Table of volume per atom and density for crystals of space group Pmmm

We calculate the volume per atom and density of 7 crystals of space group Pmmm with PBE, using VASP 6.6.1, and collect the results in the table below. We take the mean atomic mass from the formula, not from the calculations. Compared with measurement, PBE usually gives slightly larger volumes. The densities are then slightly too low.

| crystal | mean atomic mass (u) | volume per atom (Å³) | density (g/cm³) |
|---|---|---|---|
| Ta4O | 147.96 | 15.7 | 15.65 |
| PbB4 | 50.09 | 15.7 | 5.31 |
| RbPrSn | 115.03 | 46.4 | 4.12 |
| RbP2 | 49.14 | 24.2 | 3.37 |
| CdS | 72.23 | 37.3 | 3.22 |
| Si2O | 24.06 | 13.2 | 3.03 |
| NaC4 | 14.21 | 9.8 | 2.41 |

RbPrSn shows the largest volume per atom in the table, at 46.4 Å³, while NaC4 has the smallest, at 9.8 Å³. In most cases, a larger volume per atom goes together with a higher mean atomic mass. One departure is seen for CdS, whose volume per atom of 37.3 Å³ is larger than the 15.7 Å³ of Ta4O, while its mean atomic mass of 72.23 u is lower than the 147.96 u of Ta4O.